## The volume per atom and density of crystals of space group C2 that contain oxygen

Calculations with UPET at the PET-OMAD-S level furnish the volume per atom and density of the 7 crystals of space group C2 that contain oxygen collected in the following table. The mean atomic mass depends only on the formula and is therefore not a calculated quantity.

```
crystal,volume per atom (Å³),mean atomic mass (u),density (g/cm³)
Au4S3O3,16.68,93,9.28
Zr2HfO6,24.71,51,3.41
SnO2,26.66,50,3.13
LuInSi2O7,12.37,42,5.59
MgZn2O3,11.84,34,4.75
Si3GeO8,14.73,24,2.68
KCuH2O2,13.66,23,2.77
```

In most cases, the crystal with the higher mean atomic mass of a given pair is also the one with the higher density. Compare Zr2HfO6 with LuInSi2O7: the mean atomic mass is higher for Zr2HfO6 (51 u, against 42 u), whereas the density is lower (3.41 g/cm³, against 5.59 g/cm³). With a volume per atom of 24.71 Å³, against 12.37 Å³ for LuInSi2O7, Zr2HfO6 is the less dense crystal, and this difference accounts for the result despite the heavier atoms of Zr2HfO6. At 9.28 g/cm³, the density of Au4S3O3 is the highest in the table, whereas that of Si3GeO8, at 2.68 g/cm³, is the lowest.